Computed work function, mean nearest-neighbour distance and surface energy across films with (110) faces

Below are the work function, mean nearest-neighbour distance and surface energy of 19 films with (110) faces. All values come from PBEsol calculations run in VASP 6.6.1.

| crystal | crystal structure | film | work function (eV) | mean nearest-neighbour distance (Å) | surface energy (J/m²) |
|---|---|---|---|---|---|
| CrN(110) | rock salt | 4.3 Å | 4.6 | 1.98 | 2.27 |
| ZrAlMoN3(110) | I4mm | 8.6 Å | 3.1 | 2.04 | 1.21 |
| WMoN(110) | I4_1md | 6.0 Å | 4.3 | 1.99 | 3.05 |
| Co3Pd2(110) | I4/mmm | 5.5 Å | 4.9 | 2.45 | 2.27 |
| Fe(110) | bcc | 9.8 Å | 5.0 | 2.41 | 2.91 |
| NbCoSn(110) | half-Heusler | 8.3 Å | 4.4 | 2.43 | 2.34 |
| YZnPt(110) | I4mm | 9.9 Å | 3.6 | 2.71 | 0.97 |
| LiMgPtSn(110) | F-43m | 9.1 Å | 3.7 | 2.70 | 0.97 |
| TiCoCu2(110) | P4mm | 8.6 Å | 4.6 | 2.37 | 1.74 |
| Fe2CoNi(110) | Pmmm | 6.1 Å | 5.0 | 2.45 | 2.51 |
| BaHg(110) | CsCl type | 17.3 Å | 2.6 | 3.46 | 0.50 |
| MgCu(110) | P4mm | 6.6 Å | 4.0 | 2.56 | 1.09 |
| Ga2NiPt(110) | P4/mmm | 4.2 Å | 5.0 | 2.52 | 1.05 |
| FeCo(110) | CsCl type | 6.0 Å | 5.0 | 2.39 | 2.64 |
| LaTiSi2(110) | Pmn2_1 | 10.1 Å | 3.3 | 2.57 | 1.17 |
| Cu(110) | fcc | 7.5 Å | 4.6 | 2.46 | 1.89 |
| TiNiSn(110) | half-Heusler | 8.3 Å | 4.3 | 2.44 | 2.08 |
| FePd(110) | P4/mmm | 9.4 Å | 4.7 | 2.58 | 2.19 |
| ScTaAlGa(110) | Pmm2 | 9.4 Å | 4.4 | 2.73 | 1.58 |

Where the surface energy is higher, the mean nearest-neighbour distance is usually smaller. Against this trend, Co3Pd2(110) has a higher surface energy than ZrAlMoN3(110) (2.27 J/m² and 1.21 J/m²), but its mean nearest-neighbour distance of 2.45 Å is larger than the 2.04 Å of ZrAlMoN3(110). Ranked by mean nearest-neighbour distance, BaHg(110) stands at the top with 3.46 Å and CrN(110) at the bottom with 1.98 Å.